Degree of spin polarisation near the Fermi level and lattice parameter a for a set of crystals with the fluorite structure

The table below lists the degree of spin polarisation near the Fermi level and lattice parameter a of 9 crystals with the fluorite structure, all calculated with PBE in VASP.

| crystal | degree of spin polarisation (%) | a (Å) |
|---|---|---|
| MnO2 | 97.6 | 4.78 |
| CoMo2 | 4.2 | 5.74 |
| VO2 | 100.0 | 4.75 |
| FeSi2 | 4.6 | 5.39 |
| CoCu2 | 76.2 | 5.53 |
| FeCu2 | 60.6 | 5.60 |
| VF2 | 100.0 | 5.18 |
| ErH2 | 90.2 | 5.23 |
| NiPt2 | 41.5 | 5.76 |

In most cases, a crystal with a larger lattice parameter a has a lower degree of spin polarisation near the Fermi level. An exception to the tendency is found in FeCu2 and FeSi2, where the lattice parameter a is larger for FeCu2 (5.60 Å versus 5.39 Å) while the degree of spin polarisation near the Fermi level of FeCu2 is higher (60.6 % versus 4.6 %).